### Computed maximum shift of a host atom, outward shift of the neighbours and maximum gap near the Fermi level of point defects in crystals that contain sulfur

Here are the maximum shift of a host atom, outward shift of the neighbours and maximum gap near the Fermi level for 14 point defects in crystals that contain sulfur. All values were calculated with LDA, using SIESTA 5.4.2.

| crystal | crystal structure | defect | max. shift of a host atom (Å) | mean outward shift of neighbours (Å) | max. gap near the Fermi level (eV) |
|---|---|---|---|---|---|
| Cd5Te2SeS2 | R3m | S vacancy (site 1 of 2), cell of 29 atoms | 0.8 | −0.24 | 0.3 |
| In4Se3S | P3m1 | Se vacancy (site 3 of 3), cell of 31 atoms | 0.3 | −0.28 | 0.4 |
| Mo4TeSeS6 | Cm | Se-on-S antisite (site 4 of 6), cell of 24 atoms | 0.0 | 0.03 | 0.4 |
| WS2 | P6_3/mmc | S vacancy, cell of 23 atoms | 0.1 | −0.04 | 0.3 |
| CdZnS2 | R3m | Cd vacancy, cell of 27 atoms | 0.4 | −0.29 | 1.5 |
| WSeS | Pm | S vacancy (site 1 of 4), cell of 23 atoms | 0.1 | −0.04 | 0.3 |
| Zn4SeS3 | P3m1 | S vacancy (site 3 of 3), cell of 31 atoms | 0.8 | −0.34 | 0.9 |
| Ge2SeS | – | S-on-Se antisite, sheet, cell of 36 atoms | 0.1 | −0.04 | 1.1 |
| Pt3Se5S | – | Pt vacancy (next to 2 S and 4 Se), sheet, cell of 26 atoms | 2.1 | −0.29 | 0.3 |
| SnS2 | CdI2 type | S-on-Sn antisite, cell of 27 atoms | 0.1 | −0.10 | 0.8 |
| MoSeS | P-6m2 | Se vacancy, cell of 23 atoms | 0.1 | −0.06 | 0.3 |
| In2SeS | – | S-on-Se antisite, sheet, cell of 36 atoms | 0.0 | −0.03 | 1.8 |
| Mg3Cd3Te2S4 | Pm | Te vacancy (site 1 of 2), cell of 47 atoms | 0.8 | −0.45 | 1.3 |
| Mo2TeSeS2 | P3m1 | Te-on-Mo antisite (next to 6 S), cell of 24 atoms | 0.2 | 0.16 | 0.3 |

As a rule, a larger maximum shift of a host atom goes with a smaller outward shift of the neighbours in this table, with some exceptions. Compare the Te-on-Mo antisite in Mo2TeSeS2 and the S vacancy in WS2: the maximum shift of a host atom is larger for the Te-on-Mo antisite in Mo2TeSeS2 (0.2 Å, against 0.1 Å), but the outward shift of the neighbours is larger (0.16 Å, against −0.04 Å). Of the S vacancy in Cd5Te2SeS2 and the Cd vacancy in CdZnS2, the S vacancy in Cd5Te2SeS2 has the larger maximum shift of a host atom, 0.8 Å to 0.4 Å, and still its outward shift of the neighbours (−0.24 Å) is larger than that of the Cd vacancy in CdZnS2 (−0.29 Å). So this pair breaks the tendency too. On average, the outward shift of the neighbours is 0.04 Å for the 3 crystals that contain molybdenum and −0.19 Å for the remaining ones. The smallest outward shift of the neighbours belongs to the Te vacancy in Mg3Cd3Te2S4, at −0.45 Å. The largest belongs to the Te-on-Mo antisite in Mo2TeSeS2, at 0.16 Å.